# Comparing entropy at 298 K, shear modulus and Grüneisen parameter across crystals of space group P4/mmm

In this example we look at 12 crystals of space group P4/mmm. For each of them the table gives the entropy at 298 K, shear modulus and Grüneisen parameter, all calculated with r2SCAN using VASP 6.6.1.

\begin{tabular}{lrrr}
\hline
crystal & entropy at 298 K (J/(K·mol of atoms)) & shear modulus (GPa) & Grüneisen parameter at 300 K \\
\hline
K2PtCl4 & 38.66 & 9 & 1.33 \\
TaRh & 38.14 & 87 & 2.41 \\
TaPt & 38.13 & 125 & 2.34 \\
TaPd & 37.55 & 78 & 2.22 \\
K2NiCl4 & 36.65 & 10 & 1.22 \\
SrAuO2 & 32.20 & 49 & 2.03 \\
MnFe & 27.91 & 164 & 2.27 \\
CaCdF4 & 24.50 & 39 & 1.80 \\
TiAl & 23.56 & 78 & 1.34 \\
NiIrSi4 & 22.89 & 56 & 1.73 \\
TiGaN2 & 18.57 & 142 & 2.12 \\
TiAlN2 & 13.21 & 197 & 1.90 \\
\hline
\end{tabular}

There is a clear trend between the Grüneisen parameter and the shear modulus. On the whole, the crystals with a larger Grüneisen parameter also show a higher shear modulus. We should not expect the rule to hold for every pair. For TaRh and TiAlN2, the Grüneisen parameter values are 2.41 and 1.90, so TaRh has the larger one, but the shear modulus values are 87 GPa and 197 GPa, and the shear modulus of TaRh is lower. If we separate the crystals that contain titanium from the others, we find a mean shear modulus of 139 GPa for these 3 and 69 GPa for the remaining ones. Reading down the column, we find that the shear modulus is highest for TiAlN2, at 197 GPa, and lowest for K2PtCl4, at 9 GPa.